This table brings together 16 point defects in crystals that contain tellurium and their distance to the site's neighbours and change in volume per atom. The numbers come from r2SCAN calculations run in VASP.

| crystal | crystal structure | defect | mean distance to neighbours (Å) | change in volume (%) |
|---|---|---|---|---|
| Cd4Te3Se | Amm2 | 6.25% Ga | 2.7193 | -0.23 |
| Re3MoTe4S4 | R3m | P-doped, cell of 24 atoms | 2.3721 | 0.06 |
| Mg3Zn5Te8 | Pmm2 | Ag-doped, cell of 32 atoms | 2.7480 | 0.50 |
| LiGa2AgTe4 | I-4 | Mn-doped, cell of 32 atoms | 2.7199 | 0.41 |
| Ga4SnSb2Te | I-42m | Cl-doped, cell of 32 atoms | 2.8047 | 0.50 |
| Cd4TeSe2S | Pmm2 | 25% P | 2.5084 | -1.77 |
| Zn4Cd2Te3Se3 | P3m1 | 16.7% Al | 2.4341 | -0.15 |
| MgCdHgTe3 | P3m1 | 16.7% Cu | 2.5957 | -2.01 |
| GeSn2Te2Se | P3m1 | 12.5% Bi | 3.1581 | -0.55 |
| GaAgTe2 | I-42d | Zn-doped, cell of 32 atoms | 2.6830 | 0.30 |
| ZnCuAgSiTe4 | I-4 | B-doped, cell of 32 atoms | 2.3254 | -2.48 |
| Sb4Te5Se | P-1 | Bi-doped, cell of 30 atoms | 3.0929 | 0.61 |
| MgHg2Te2Se | P3m1 | 12.5% Ag | 2.6940 | -1.44 |
| PtBiTe | P2_13 | 25% W | 2.5181 | -1.23 |
| GaCuTe2 | I-42d | 12.5% Ge | 2.7561 | 0.89 |
| Zn3Hg3TeSe5 | P3m1 | 20% Bi | 2.8846 | 3.12 |

As a rule of thumb, the change in volume per atom tends to be larger where the distance to the site's neighbours is larger. There are exceptions. Not all crystals follow this pattern. The distance to the site's neighbours is larger for GeSn2Te2Se with 12.5% Bi (3.1581 Å) than for Ag-doped Mg3Zn5Te8 (2.7480 Å), whereas the change in volume per atom of GeSn2Te2Se with 12.5% Bi (-0.55 %) is smaller than that of Ag-doped Mg3Zn5Te8 (0.50 %). MgHg2Te2Se with 12.5% Ag is a further exception. Its distance to the site's neighbours is larger than that of P-doped Re3MoTe4S4 (2.6940 Å against 2.3721 Å), yet its change in volume per atom is smaller than that of P-doped Re3MoTe4S4 (-1.44 % against 0.06 %). No crystal here goes above the change in volume per atom of Zn3Hg3TeSe5 with 20% Bi, which is 3.12 %, or below that of B-doped ZnCuAgSiTe4, which is -2.48 %.